In the table that follows, 15 crystals of two elements are listed together with their minimum direct gaps. These values were not measured but calculated, with LDA in Quantum ESPRESSO. The atomic positions and cells had been relaxed with r2SCAN+D3(BJ) before the present calculations were made. No calculation was needed for the mean atomic mass, which was obtained from the formula of each crystal.

```
crystal	minimum direct gap (eV)	mean atomic mass (u)
HgBr (I4/mmm)	2.442	140.25
TeI2 (rutile)	0.687	127.13
ZrI4 (P-43m)	2.631	119.76
HgO (Pnma)	1.431	108.29
CI4 (C2/c)	1.095	103.92
SeI (Aea2)	1.257	102.94
SI2 (rutile)	0.935	95.29
MgI2 (CdI2 type)	3.450	92.70
SI (Aea2)	1.528	79.48
GaSe (C2/m)	1.271	74.35
ZnSe (zinc blende)	1.095	72.18
Se5S (P1)	1.127	71.15
SiBr3 (C2/m)	3.814	66.95
ZrS3 (P2_1/m)	1.076	46.85
H5C7 (P2_1)	2.747	7.43
```

Across these crystals, the minimum direct gap did not follow the mean atomic mass in any recognisable way. The largest minimum direct gap in the table was that of SiBr3, 3.814 eV, and the smallest was that of TeI2, 0.687 eV.